Calculated transverse speed of sound, lattice parameter c, density and lattice parameter b for crystals of space group Cc that contain oxygen

Listed here are 7 crystals of space group Cc that contain oxygen together with their transverse speed of sound, lattice parameter c, density and lattice parameter b. The values were computed with PBEsol in GPAW.

```
crystal	transverse speed of sound (km/s)	c (Å)	density (g/cm³)	b (Å)
HfGeN2O	2.3	5.418	5.68	6.2007
AlInO3	3.1	5.412	4.19	6.0798
Ge2PNO	3.0	5.621	4.16	6.1973
TiGeN2O	3.3	5.253	3.52	6.0151
SiGeAs2O	2.4	6.096	4.35	6.3429
ZrSiN2O	3.7	5.355	3.54	5.6610
TiSiN2O	3.9	5.094	2.81	5.8161
```

Of all entries, TiSiN2O has the highest transverse speed of sound (3.9 km/s) and HfGeN2O the lowest (2.3 km/s). As a tendency, the crystals whose transverse speed of sound is higher show a lower density. Compared with Ge2PNO, AlInO3 has a higher transverse speed of sound, 3.1 km/s against 3.0 km/s. Its density, however, is higher: 4.19 g/cm³ against 4.16 g/cm³. For the 4 entries that contain germanium, the mean transverse speed of sound comes to 2.8 km/s. The rest of the table averages 3.6 km/s.